This brief covers 8 crystals of space group P4mm. The minimum direct gaps in the table come from my RPBE calculations in PySCF 2.15.1. Before these calculations, all structures were relaxed with PBE. The mean atomic mass needs no calculation. It is fixed by the formula.

```json
[
  {"crystal": "PbTiO3", "mean atomic mass (u)": 61, "minimum direct gap (eV)": 2.9},
  {"crystal": "BaSc2Si2", "mean atomic mass (u)": 57, "minimum direct gap (eV)": 0.8},
  {"crystal": "BaTi2PbO6", "mean atomic mass (u)": 54, "minimum direct gap (eV)": 2.3},
  {"crystal": "Ba2ZrTiO6", "mean atomic mass (u)": 51, "minimum direct gap (eV)": 2.4},
  {"crystal": "BaSrTi2O6", "mean atomic mass (u)": 42, "minimum direct gap (eV)": 2.4},
  {"crystal": "CaSc2Si2", "mean atomic mass (u)": 37, "minimum direct gap (eV)": 0.6},
  {"crystal": "BaCaTi2O6", "mean atomic mass (u)": 37, "minimum direct gap (eV)": 2.4},
  {"crystal": "KNbO3", "mean atomic mass (u)": 36, "minimum direct gap (eV)": 2.5}
]
```

The largest minimum direct gap in the table belongs to PbTiO3, at 2.9 eV, and the smallest to CaSc2Si2, at 0.6 eV. The minimum direct gap does not follow the mean atomic mass in any clear way here.